**Computed effective hole mass and formation energy of crystals that contain aluminium**

We report the effective hole mass and formation energy of 12 crystals that contain aluminium. All values were computed with LDA in CP2K.

| crystal | structure | hole mass (mₑ) | formation energy (eV/atom) |
|---|---|---|---|
| YAlO3 | cubic perovskite | 0.72 | −3.6082 |
| ScAlSnPbO6 | R3 | 1.73 | −2.5247 |
| ScAlB2N4 | Pm | 1.70 | −1.3676 |
| Al3In2BN6 | Cm | 0.68 | −0.9972 |
| Al3GaTeSeS2 | P1 | 0.81 | −0.6401 |
| Al4As3P | R3m | 0.28 | −0.5279 |
| Zn3Al3Sb2AsSe3 | Cm | 0.20 | −0.4703 |
| Al4GaAs5 | R3m | 0.20 | −0.4656 |
| Al5InAs6 | C222 | 0.27 | −0.4473 |
| AlInP2 | P-4m2 | 0.24 | −0.4189 |
| Al4InSbAs4 | Imm2 | 0.19 | −0.3597 |
| AlIn3P4 | Amm2 | 0.18 | −0.3100 |

Crystals with a larger effective hole mass tend to have a lower formation energy. The trend is not strict. The trend does not hold for ScAlB2N4 and YAlO3. ScAlB2N4 has an effective hole mass of 1.70 mₑ, which is larger than the 0.72 mₑ of YAlO3. Its formation energy of −1.3676 eV/atom is still higher than the −3.6082 eV/atom of YAlO3. The 5 crystals that contain arsenic have a mean effective hole mass of 0.23 mₑ. The remaining crystals average 0.87 mₑ. Among these crystals, the effective hole mass is largest for ScAlSnPbO6 (1.73 mₑ). It is smallest for AlIn3P4 (0.18 mₑ).